Listed below are 15 crystals of space group P3m1 together with their volume per atom and density. These quantities were computed at the MACE-MPA-0 level, and MACE was used for all calculations.

| crystal | volume per atom (Å³) | density (g/cm³) |
|---|---|---|
| InCo3CuAg | 13.904 | 9.217 |
| AlBN2 | 8.286 | 3.297 |
| Al5Ga5As2C6 | 14.078 | 4.623 |
| CdHgPCl | 29.314 | 5.373 |
| MgZn7S8 | 20.615 | 3.718 |
| CuGeO2 | 13.056 | 5.347 |
| NaLi5P2 | 16.330 | 1.521 |
| ZnHgSe2 | 27.156 | 6.480 |
| Si6GeSn | 22.560 | 3.311 |
| Al2GaAs3 | 23.473 | 4.108 |
| TaNb2WC2 | 13.595 | 11.698 |
| K2Pb2SbP | 36.191 | 4.935 |
| AlIn2P2N | 20.784 | 4.429 |
| Cd4SiGeO8 | 14.149 | 5.686 |
| CdCo7O8 | 12.880 | 5.261 |

Within this set, the density and the volume per atom appear to be unrelated. Density follows directly from the mean atomic mass and the volume per atom: the former, in u, is divided by the latter, in Å³, and the quotient is multiplied by 1.6605 to yield g/cm³. The highest density in the table is found for TaNb2WC2 (11.698 g/cm³), and the lowest for NaLi5P2 (1.521 g/cm³).